Mean nearest-neighbour distance and formation energy of crystals that contain tin

For 10 crystals that contain tin, the table gives mean nearest-neighbour distance and formation energy as calculated with MACE-MPA-0 in MACE 0.3.16. Only the formula is needed for the mean atomic mass, so this column is not a calculated result.

| crystal | structure | mean nearest-neighbour distance (Å) | formation energy (eV/atom) | mean atomic mass (u) |
|---|---|---|---|---|
| VRe2Sn | Ama2 | 2.53 | 0.2459 | 136 |
| SrSnO3 | I4/mcm | 2.19 | −2.3750 | 51 |
| Ti3Mn3Sn2 | P-6m2 | 2.75 | −0.1177 | 68 |
| SnC | rock salt | 2.38 | 1.2149 | 65 |
| Sn3Pb2C5 | C2 | 2.21 | 1.0177 | 83 |
| TiSiSn2O8 | P-1 | 1.89 | −2.3352 | 37 |
| GeSnO4 | Cc | 1.83 | −1.6208 | 43 |
| Na2InSn | P6_3/mmc | 3.14 | −0.1434 | 70 |
| MoSnS4 | Cmmm | 2.43 | −0.2711 | 57 |
| LaTiSnO6 | I-4 | 2.03 | −2.5427 | 45 |

As a rule, a higher formation energy goes with a higher mean atomic mass in this table. SnC runs against this: its formation energy is higher than that of VRe2Sn (1.2149 eV/atom against 0.2459 eV/atom), yet its mean atomic mass, 65 u, is lower than the 136 u of VRe2Sn. For the 4 crystals that contain oxygen, the mean formation energy comes to −2.2184 eV/atom. The other crystals give a mean of 0.3244 eV/atom. The formation energy is highest for SnC (1.2149 eV/atom) and lowest for LaTiSnO6 (−2.5427 eV/atom).